Here are 8 films with (10-10) faces, and for each one we've got the minimum direct gap, mean nearest-neighbour distance and electron affinity, computed with LDA using VASP.

| crystal | crystal structure | film | minimum direct gap (eV) | mean nearest-neighbour distance (Å) | electron affinity (eV) |
|---|---|---|---|---|---|
| InN(10-10) | wurtzite | 6.1 Å | 0.585 | 2.0493 | 4.8 |
| Al5InSb6(10-10) | P31m | 6.5 Å | 0.919 | 2.6484 | 4.7 |
| Al2GaInO6(10-10) | P-3m1 | 10.9 Å | 1.740 | 1.8784 | 4.5 |
| InSb(10-10) | wurtzite | 15.7 Å | 0.373 | 2.7765 | 4.3 |
| MgTe(10-10) | NiAs type | 7.3 Å | 1.917 | 2.8798 | 4.3 |
| AlP(10-10) | wurtzite | 10.0 Å | 1.834 | 2.3107 | 4.1 |
| GaAs(10-10) | wurtzite | 3.4 Å | 1.908 | 2.3825 | 3.7 |
| AlN(10-10) | wurtzite | 8.0 Å | 2.670 | 1.8130 | 3.3 |

There's no obvious trend connecting mean nearest-neighbour distance with minimum direct gap in these data. The range of mean nearest-neighbour distance runs from 1.8130 Å for AlN(10-10) up to 2.8798 Å for MgTe(10-10).